AM05 calculations performed in Elk 10.4.9 provide the degree of spin polarisation near the Fermi level and maximum atomic spin moment of the 7 crystals that contain cobalt collected here. All values refer to crystal structures that had been relaxed with PBEsol in an earlier step.

| crystal | degree of spin polarisation (%) | max. spin moment of an atom (μB) |
|---|---|---|
| GdCo3B2 (P6/mmm) | 1.57 | 6.901 |
| Fe2CoNi (P4/mmm) | 43.46 | 2.561 |
| FeCo3 (Cu3Au type) | 53.04 | 2.496 |
| FeCo (CsCl type) | 57.14 | 2.769 |
| CoCu (R-3m) | 64.94 | 1.576 |
| CoCu (WC type) | 67.15 | 1.565 |
| CoCu (CsCl type) | 70.01 | 1.436 |

Degree of spin polarisation near the Fermi level and maximum atomic spin moment are negatively correlated in this set: crystals whose degree of spin polarisation near the Fermi level is higher mostly have a smaller maximum atomic spin moment. FeCo and Fe2CoNi run counter to this tendency. With 57.14 %, FeCo has a higher degree of spin polarisation near the Fermi level than Fe2CoNi with 43.46 %, but a larger maximum atomic spin moment: 2.769 μB compared with 2.561 μB. The 3 crystals that contain copper have a mean degree of spin polarisation near the Fermi level of 67.37 %, compared with 38.80 % for the others.